## Calculated change in volume per atom, distance to the site's neighbours and maximum gap near the Fermi level for a set of point defects in crystals that contain sulfur

The table below lists the change in volume per atom, distance to the site's neighbours and maximum gap near the Fermi level of 8 point defects in crystals that contain sulfur. All values were calculated with N12 in VASP 6.6.1.

```
crystal,crystal structure,defect,change in volume (%),mean distance to neighbours (Å),max. gap near the Fermi level (eV)
Ag3PS4,Pmn2_1,"Te-doped, cell of 32 atoms",1.8,2.4318,1.1
ZnCd5Se2S4,Cm,"Br-doped, cell of 24 atoms",3.8,2.8381,1.0
SnS2,Fd-3m,"Te-doped, cell of 48 atoms",1.4,2.8401,1.0
AlCu2BS4,I-4,"Sn-doped, cell of 32 atoms",3.1,2.5279,0.9
CdS,zinc blende,"Fe-doped, cell of 32 atoms",-1.9,2.3069,0.8
Cu2HgGeS4,I-42m,"Au-doped, cell of 32 atoms",-1.0,2.4686,0.4
CuInS2,P-4m2,"P-doped, cell of 32 atoms",0.1,2.3387,0.4
Cu2GeSe2S,Cmc2_1,"N-doped, cell of 36 atoms",-3.0,1.9459,0.3
```

The largest maximum gap near the Fermi level in the table belongs to Te-doped Ag3PS4, with 1.1 eV. The smallest maximum gap near the Fermi level is that of N-doped Cu2GeSe2S, with 0.3 eV. A larger maximum gap near the Fermi level is, for the most part, accompanied by a larger change in volume per atom. Te-doped Ag3PS4 and Br-doped ZnCd5Se2S4 do not follow the tendency. The maximum gap near the Fermi level is 1.1 eV for Te-doped Ag3PS4 and 1.0 eV for Br-doped ZnCd5Se2S4, so larger for Te-doped Ag3PS4, while the change in volume per atom of Te-doped Ag3PS4 (1.8 %) is smaller than that of Br-doped ZnCd5Se2S4 (3.8 %). The 4 crystals that contain copper have a mean maximum gap near the Fermi level of 0.5 eV, while the remaining crystals have a mean of 1.0 eV.